### Calculated distance to the site's neighbours, change in volume per atom and maximum gap near the Fermi level of point defects in crystals that contain aluminium

The table lists the distance to the site's neighbours, change in volume per atom and maximum gap near the Fermi level of 9 point defects in crystals that contain aluminium, all calculated with LDA in CP2K 2026.2.

| crystal | crystal structure | defect | mean distance to neighbours (Å) | change in volume (%) | max. gap near the Fermi level (eV) |
|---|---|---|---|---|---|
| Al2O3 | R-3c | 16.7% Br | 2.69 | 33.3 | 2.482 |
| AlAs | zinc blende | Sn-doped, cell of 54 atoms | 2.59 | 0.6 | 1.311 |
| AlGaInAs3 | Pmm2 | 12.5% Zn | 2.42 | -0.3 | 0.452 |
| AlBN2 | C222 | 25% Si, +3% biaxial strain in the (110) plane | 1.78 | 3.9 | 2.609 |
| Al2AsP | P3m1 | Sn-doped, cell of 32 atoms | 2.57 | 2.2 | 0.881 |
| AlInP2 | P-4m2 | 6.25% Ge | 2.48 | 0.8 | 1.127 |
| InAlN2 | P3m1 | O-doped, cell of 36 atoms | 2.09 | 0.7 | 0.760 |
| Al2B3N5 | Cm | 20% C | 1.55 | 1.6 | 1.222 |
| Al2SbAs | F-43m | 12.5% Si | 2.44 | -0.1 | 0.599 |

Among these crystals, AlBN2 with 25% Si has the largest maximum gap near the Fermi level, at 2.609 eV, while AlGaInAs3 with 12.5% Zn has the smallest, at 0.452 eV. The maximum gap near the Fermi level and the change in volume per atom tend to rise together: crystals with a larger maximum gap near the Fermi level mostly show a larger change in volume per atom. Compare Sn-doped AlAs and Sn-doped Al2AsP. Although the maximum gap near the Fermi level of Sn-doped AlAs is larger (1.311 eV against 0.881 eV), its change in volume per atom (0.6 %) is smaller than the 2.2 % of Sn-doped Al2AsP. On average, the maximum gap near the Fermi level is 0.811 eV for the 4 crystals that contain arsenic and 1.640 eV for the rest.